**Calculated density, formation energy and mean nearest-neighbour distance for crystals of space group P6_3/mmc**

The table below lists the density, formation energy and mean nearest-neighbour distance of 15 crystals of space group P6_3/mmc, all calculated with PBEsol in VASP.

```
crystal,density (g/cm³),formation energy (eV/atom),mean nearest-neighbour distance (Å)
ReC2,12.226,1.360,2.12
InNi2,9.545,-0.055,2.50
InAu2,15.172,-0.108,2.78
NiTe,8.655,-0.171,2.58
Be2Fe,4.928,-0.281,2.16
HfNb2C,9.934,-0.341,2.41
InAgS2,6.120,-0.347,2.66
Ti3Sn,6.279,-0.354,2.88
La3Pt,9.232,-0.378,3.03
LaNbGe3,7.394,-0.672,2.69
Li3As,2.533,-0.715,2.53
Ti2SnC,6.460,-0.823,2.33
CsCuCl3,3.950,-1.162,2.64
ScInCd2O5,5.981,-1.835,2.15
ScInO2,5.588,-2.542,2.14
```

With 15.172 g/cm³, InAu2 shows the highest density in the table, while the lowest density, 2.533 g/cm³, belongs to Li3As. In most cases, a higher density goes together with a higher formation energy. This does not hold for LaNbGe3 compared with Be2Fe. With a higher density, 7.394 g/cm³ versus 4.928 g/cm³, LaNbGe3 nonetheless has a lower formation energy, -0.672 eV/atom versus -0.281 eV/atom.